# Results for crystals that contain oxygen: minimum direct gap and density

Using VASP with PBE, we obtained the minimum direct gap and density of 11 crystals that contain oxygen, listed in the table below. No calculation was needed for the mean atomic mass, which follows from the formula.

<table>
<tr><th>crystal</th><th>minimum direct gap (eV)</th><th>density (g/cm³)</th><th>mean atomic mass (u)</th></tr>
<tr><td>Zr2N2O (Cc)</td><td>2.1</td><td>5.755</td><td>45.29</td></tr>
<tr><td>ZrTiGe2O8 (P-42m)</td><td>1.5</td><td>5.373</td><td>34.36</td></tr>
<tr><td>Al2TeO6 (P4_2/mnm)</td><td>1.9</td><td>5.143</td><td>30.84</td></tr>
<tr><td>Mg2TaAlO6 (P4/mmm)</td><td>2.5</td><td>5.125</td><td>35.25</td></tr>
<tr><td>TaV2SbO10 (Pm)</td><td>1.5</td><td>5.046</td><td>40.33</td></tr>
<tr><td>KNbO3 (cubic perovskite)</td><td>2.2</td><td>4.582</td><td>36.00</td></tr>
<tr><td>Li2HgSi2O6 (R-3)</td><td>1.9</td><td>4.166</td><td>33.33</td></tr>
<tr><td>MgZnO2 (I-42d)</td><td>1.9</td><td>4.116</td><td>30.42</td></tr>
<tr><td>Si2GePbO8 (P3m1)</td><td>1.1</td><td>2.969</td><td>38.67</td></tr>
<tr><td>TiCO4 (Pmn2_1)</td><td>0.7</td><td>2.513</td><td>20.65</td></tr>
<tr><td>SiO2 (P6_322)</td><td>5.5</td><td>2.042</td><td>20.03</td></tr>
</table>

Knowing the minimum direct gap of a crystal here says little about its density. Of all entries, SiO2 has the largest minimum direct gap, 5.5 eV, and TiCO4 the smallest, 0.7 eV.